# Calculated outward shift of the neighbours and defect formation energy for point defects in crystals that contain sulfur

Each of the 11 point defects in crystals that contain sulfur in the table was calculated with PET-OMat-S+D3(BJ) in UPET, and the columns give the outward shift of the neighbours and defect formation energy that came out.

| crystal | crystal structure | defect | mean outward shift of neighbours (Å) | defect formation energy (eV) |
|---|---|---|---|---|
| GaInS3 | R32 | Ga-on-In antisite, cell of 30 atoms | -0.10 | 0.124 |
| AgHgAsS3 | Cc | Ag vacancy, cell of 35 atoms | -0.07 | 0.617 |
| TiSn3Se4S4 | P3m1 | Se vacancy (site 3 of 4), cell of 47 atoms | 0.25 | 1.965 |
| GaS | P6_3/mmc | Ga-on-S antisite, +0.8% biaxial strain in the (0001) plane, cell of 32 atoms | -0.01 | 2.118 |
| GaInAg2S4 | I-4 | Ag-on-Ga antisite, cell of 32 atoms | 0.15 | 2.902 |
| Mo4TeSe4S3 | Pm | Se vacancy (site 1 of 4), cell of 23 atoms | 0.01 | 2.954 |
| Rb4MoS4 | P-43m | S vacancy, cell of 35 atoms | 0.56 | 3.487 |
| WMoTeS3 | P3m1 | S vacancy (site 1 of 3), cell of 23 atoms | 0.01 | 3.525 |
| WSeS | P-6m2 | S vacancy (site 1 of 2), cell of 47 atoms | -0.05 | 3.833 |
| WMoSe2S2 | P-6m2 | S-on-W antisite, cell of 24 atoms | 0.06 | 4.208 |
| WMo3S8 | Imm2 | Mo vacancy (site 2 of 2), cell of 23 atoms | -0.03 | 6.582 |

Knowing the outward shift of the neighbours of a crystal in this table tells you little about its defect formation energy. Sorted from the highest defect formation energy to the lowest defect formation energy, the list starts with the Mo vacancy in WMo3S8 at 6.582 eV and ends with the Ga-on-In antisite in GaInS3 at 0.124 eV.

The defect energies are for neutral defects, with atoms exchanged with the pure elements.